**Maximum shift of a host atom and defect formation energy computed for gallium interstitials in crystals that contain arsenic**

The table below lists the maximum shift of a host atom and defect formation energy of 8 gallium interstitials in crystals that contain arsenic, calculated with PBEsol in GPAW 26.7.0.

| crystal | crystal structure | defect | max. shift of a host atom (Å) | defect formation energy (eV) |
|---|---|---|---|---|
| Ga3AlAs4 | R3m | Ga interstitial, cell of 33 atoms | 0.27 | 2.473 |
| GaAl3As4 | P-43m | Ga interstitial, cell of 33 atoms | 0.25 | 2.593 |
| Ga2SbAs | P3m1 | Ga interstitial, cell of 37 atoms | 0.14 | 1.331 |
| GaInAs2 | P-4m2 | Ga interstitial, cell of 33 atoms | 0.09 | 2.101 |
| Ga3Sb2As | P3m1 | Ga interstitial, cell of 25 atoms | 0.14 | 1.546 |
| Al2GaAs3 | I-4m2 | Ga interstitial, cell of 31 atoms | 0.16 | 2.671 |
| Ga3In2As5 | Imm2 | Ga interstitial, cell of 31 atoms | 0.27 | 2.130 |
| GaAs | wurtzite | Ga interstitial, cell of 37 atoms | 0.12 | 2.604 |

The defect formation energy ranges from 1.331 eV for the Ga interstitial in Ga2SbAs to 2.671 eV for the Ga interstitial in Al2GaAs3. Plotting the maximum shift of a host atom against the defect formation energy for these entries gives no recognizable trend. Compare the Ga interstitial in GaAl3As4 and the Ga interstitial in GaAs. Their defect formation energies are close (2.593 eV and 2.604 eV), while their maximum shifts of a host atom are not (0.25 Å and 0.12 Å).